The maximum atomic spin moment, density of states near the Fermi level and degree of spin polarisation near the Fermi level shown in the table for 9 crystals that contain cobalt are not measured but computed, using revPBE as implemented in Quantum ESPRESSO. The structures used here were not relaxed with the same method but had been relaxed beforehand with PBE.

```
crystal       structure  max. spin moment of an atom (μB)  DOS within 0.2 eV of the Fermi level (states/eV per atom)  degree of spin polarisation (%)
CoIrBi2O6          P4mm                               2.1                                                       0.68                            72.81
AlCoNi     half-Heusler                               0.9                                                       1.54                            67.13
Co4AgRh             P-6                               1.9                                                       0.82                            67.08
AlCo6Mo           P-6m2                               1.1                                                       1.13                            65.96
Ba2TaCoO6        P4/mmm                               2.4                                                       0.28                            58.04
Co2NiRh            Pmm2                               1.9                                                       0.97                            46.24
FeCo2Te4           C2/m                               1.6                                                       0.73                            21.38
V4CoNiPt2            Pm                               0.9                                                       0.91                            15.92
FeCoMo4B4          P4/m                               1.9                                                       0.56                            13.62
```

The density of states near the Fermi level ranges from 0.28 states/eV per atom for Ba2TaCoO6 up to 1.54 states/eV per atom for AlCoNi, so these two crystals mark the lowest and the highest density of states near the Fermi level in the table. If we order the crystals by density of states near the Fermi level, we see that those with a higher density of states near the Fermi level mostly have a smaller maximum atomic spin moment, though not in every case. Co2NiRh and FeCo2Te4 run against this tendency. Co2NiRh has the higher density of states near the Fermi level (0.97 states/eV per atom against 0.73 states/eV per atom), while its maximum atomic spin moment of 1.9 μB is larger than the 1.6 μB of FeCo2Te4. The 3 crystals that contain nickel have a mean density of states near the Fermi level of 1.14 states/eV per atom, compared with 0.70 states/eV per atom for the remaining ones.